# Density, mean nearest-neighbour distance and formation energy for a set of crystals of space group Aem2

VASP 6.6.1 was used to compute the density, mean nearest-neighbour distance and formation energy of 13 crystals of space group Aem2 with PBEsol. The table collects the results. No calculation went into the mean atomic mass. The formula determines it.

| crystal | mean atomic mass (u) | density (g/cm³) | mean nearest-neighbour distance (Å) | formation energy (eV/atom) |
|---|---|---|---|---|
| Hf3TaSiC | 126.09 | 13.4 | 2.5039 | −0.464 |
| GaAgTeS | 84.31 | 5.5 | 2.4323 | −0.306 |
| ZrCdCu2Te4 | 105.14 | 6.0 | 2.5929 | −0.223 |
| LiVPO5 | 21.11 | 3.2 | 1.6232 | −2.395 |
| ZnAg2SnTe4 | 113.78 | 6.0 | 2.6632 | −0.117 |
| GaInHgSe4 | 100.15 | 6.3 | 2.4940 | −0.443 |
| Cu2HgSnTe4 | 119.60 | 6.7 | 2.6124 | −0.107 |
| Mo2Si3Ge | 58.13 | 7.1 | 2.5882 | −0.493 |
| MgAg2SnTe4 | 108.64 | 5.5 | 2.7483 | −0.256 |
| GaInHgS4 | 73.34 | 5.2 | 2.3591 | −0.496 |
| CoNiB | 42.81 | 8.5 | 2.0939 | −0.308 |
| CdCu2SnSe4 | 84.26 | 5.8 | 2.4284 | −0.282 |
| GaInAs2 | 83.60 | 5.5 | 2.4980 | −0.243 |

The mean nearest-neighbour distance ranges from 1.6232 Å for LiVPO5 up to 2.7483 Å for MgAg2SnTe4. Sort the crystals by mean nearest-neighbour distance, and the mean atomic mass mostly climbs along with it. Not every crystal fits. Mo2Si3Ge has a larger mean nearest-neighbour distance than GaAgTeS, 2.5882 Å against 2.4323 Å. Yet its mean atomic mass is lower, 58.13 u against 84.31 u. Hf3TaSiC and GaInAs2 nearly match in mean nearest-neighbour distance (2.5039 Å and 2.4980 Å). Their mean atomic mass values, 126.09 u and 83.60 u, are far apart.

Keep in mind that a calculated crystal is not always a real one. These results do not show whether each can be made, and some exist only on paper.